## Computed substitution energy and maximum gap near the Fermi level of point defects in crystals that contain lithium

The table below lists the substitution energy and maximum gap near the Fermi level of 12 point defects in crystals that contain lithium, calculated with PBEsol in GPAW.

```
crystal     crystal structure                                                               defect  substitution energy (eV)  max. gap near the Fermi level (eV)
Li2PtH4                I4/mmm                                           Cu-doped, cell of 28 atoms                      2.42                                0.89
Li2VCuS4                P-42m                                           Mo-doped, cell of 32 atoms                      1.64                                1.13
Li4Zn4As3P              P-43m                                           Ag-doped, cell of 24 atoms                      0.77                                0.68
Li3Sb                P6_3/mmc                                           Pb-doped, cell of 24 atoms                      1.86                                0.57
LiBeAs                 P4/nmm                                            P-doped, cell of 24 atoms                     -0.29                                0.94
LiBiCl6                   R-3                                           Na-doped, cell of 32 atoms                     -0.03                                4.11
LiGaSe2                Pna2_1                                            I-doped, cell of 32 atoms                      1.31                                1.82
LiAlS2                   P3m1                                           Cd-doped, cell of 36 atoms                      1.60                                1.63
LiInAsCl                  R3m                                            I-doped, cell of 28 atoms                      0.71                                0.86
LiCl                     Immm  Se-doped, +1.5% biaxial strain in the (110) plane, cell of 54 atoms                      3.53                                4.54
Li3P                 P6_3/mmc   Sn-doped, +2% biaxial strain in the (0001) plane, cell of 72 atoms                      2.18                                0.38
BaLiP                   P-62m                                           Se-doped, cell of 27 atoms                     -0.54                                0.57
```

Within this table there is no discernible connection between the substitution energy and the maximum gap near the Fermi level.

These are neutral defects, and each energy refers to exchanging atoms with the pure elements.